## Calculated layer spacing, band gap and mean nearest-neighbour distance of sheets that contain selenium

Listed here are 7 sheets that contain selenium with their layer spacing, band gap and mean nearest-neighbour distance. The values were calculated with PBE+D3, using GPAW.

```
crystal                      form  layer spacing (Å)  band gap (eV)  mean nearest-neighbour distance (Å)
Ga2SeS                   2 layers             7.7656            1.7                                 2.42
InSe      turned 180°, Se over Se             9.1199            1.2                                 2.66
GaInSeS                  3 layers             8.0985            0.8                                 2.51
ZnSnSe2      parallel, Se over Se             8.6010            0.5                                 2.57
Sb2TeSe2                 2 layers             9.6745            0.4                                 2.89
SnSeS                    4 layers             6.1041            0.4                                 2.65
GeSeS                    2 layers             6.0468            0.0                                 2.49
```

At one end of the range stands Sb2TeSe2, with a layer spacing of 9.6745 Å. At the other stands GeSeS, with 6.0468 Å. Crystals with a larger mean nearest-neighbour distance tend to have a larger layer spacing as well, although the relation is not strict. The tendency does not hold for SnSeS and GaInSeS. With a mean nearest-neighbour distance of 2.65 Å, SnSeS exceeds GaInSeS (2.51 Å), while its layer spacing of 6.1041 Å is smaller than the 8.0985 Å of GaInSeS.